Calculated with PBEsol in VASP, the formation energy and band gap of 8 crystals that contain sodium are collected in the table below. The mean atomic mass is not a calculated result but follows from the formula.

```
crystal	structure	formation energy (eV/atom)	mean atomic mass (u)	band gap (eV)
Na2Mg2CS	P4mm	-0.222	23.11	0.66
Na4MgAg	I422	0.050	37.36	0.00
NaSbO3	Cmcm	-1.645	38.55	1.00
NaHfGa8	C2/m	-0.093	75.93	0.00
Na3SbTe4	Pm-3m	-0.171	87.64	0.00
RbNaH2O2	Pm	-1.309	23.75	2.57
NaBiTe2	R3m	-0.305	121.79	0.86
Na5LiSe6	Amm2	-0.807	49.64	0.00
```

- Among these crystals, Na4MgAg has the highest formation energy, at 0.050 eV/atom, while NaSbO3 has the lowest, at -1.645 eV/atom.
- In general, a higher formation energy goes with a smaller band gap in this table.
- An exception is Na2Mg2CS against Na5LiSe6: Na2Mg2CS has the higher formation energy of the two (-0.222 eV/atom against -0.807 eV/atom), yet its band gap of 0.66 eV is larger than that of Na5LiSe6 (0.00 eV).